**Calculated band gaps of crystals of three elements**

The following table contains calculated values of the band gaps for 13 crystals of three elements. The calculations were carried out in VASP 6.6.1 with r2SCAN+rVV10. The structures used here were obtained beforehand by relaxation with PBEsol. The values of the mean atomic mass follow directly from the chemical formula and are not calculated results.

| crystal | structure | mean atomic mass (u) | band gap (eV) |
|---|---|---|---|
| CrFeB8 | P2/m | 19.43 | 0.000 |
| AlBP2 | P-4m2 | 24.93 | 0.836 |
| Mg10GaAs | Amm2 | 32.31 | 0.000 |
| YSc2N3 | C2/m | 36.81 | 0.347 |
| Ge3SnO8 | C2 | 38.72 | 3.333 |
| LiNbS2 | P6_3/mmc | 40.99 | 0.820 |
| LaNbO4 | P-4m2 | 49.30 | 1.758 |
| Nb3AlC2 | P6_3/mmc | 54.95 | 0.000 |
| IClO | R-3 | 59.45 | 1.333 |
| CoNi2Ru | R3m | 69.35 | 0.000 |
| Si4Ge7Sn3 | R3m | 69.78 | 0.000 |
| La2TeO2 | I4/mmm | 87.48 | 2.486 |
| Pt2WTe6 | C2/m | 148.84 | 0.000 |

The mean band gap is 2.228 eV among the 4 crystals that contain oxygen and 0.223 eV among those that do not. No clear relation between the band gap and the mean atomic mass is seen in this table.